## A table of distance to the site's neighbours, density of states near the Fermi level and change in volume per atom for yttrium-doped crystals

For 11 yttrium-doped crystals I computed the distance to the site's neighbours, density of states near the Fermi level and change in volume per atom with HSE06 in the unnamed code. The table gives the results.

| crystal | crystal structure | defect | mean distance to neighbours (Å) | DOS within 0.4 eV of the Fermi level (states/eV per atom) | change in volume (%) |
|---|---|---|---|---|---|
| Pd | fcc | Y-doped, cell of 27 atoms | 2.8003 | 1.18 | 2.25 |
| Ta | bcc | Y-doped, cell of 32 atoms | 2.9708 | 1.07 | 1.22 |
| ScInCu | P6_3/mmc | Y-doped, cell of 36 atoms | 3.1657 | 0.51 | 1.32 |
| Sc9ZrIn2 | P4/mmm | Y-doped, cell of 24 atoms | 3.2614 | 0.98 | 1.30 |
| W | bcc | Y-doped, cell of 32 atoms | 2.8224 | 0.31 | 1.41 |
| Au | fcc | Y-doped, cell of 27 atoms | 2.9505 | 0.28 | 1.84 |
| HfN | rock salt | Y-doped, cell of 32 atoms | 2.3278 | 0.26 | 1.22 |
| Ba5Ga5Sn | P-6m2 | Y-doped, cell of 33 atoms | 3.4679 | 0.30 | −2.27 |
| ScS | rock salt | Y-doped, cell of 54 atoms | 2.6802 | 0.40 | 0.76 |
| IrO2 | P4_2/mnm | Y-doped, cell of 24 atoms | 2.1450 | 0.36 | 4.59 |
| Pt | fcc | Y-doped, cell of 36 atoms | 2.8120 | 1.06 | 1.42 |

In this table I see no clear relation between the density of states near the Fermi level and the change in volume per atom. The highest density of states near the Fermi level I found is that of Y-doped Pd (1.18 states/eV per atom). The lowest density of states near the Fermi level is that of Y-doped HfN (0.26 states/eV per atom).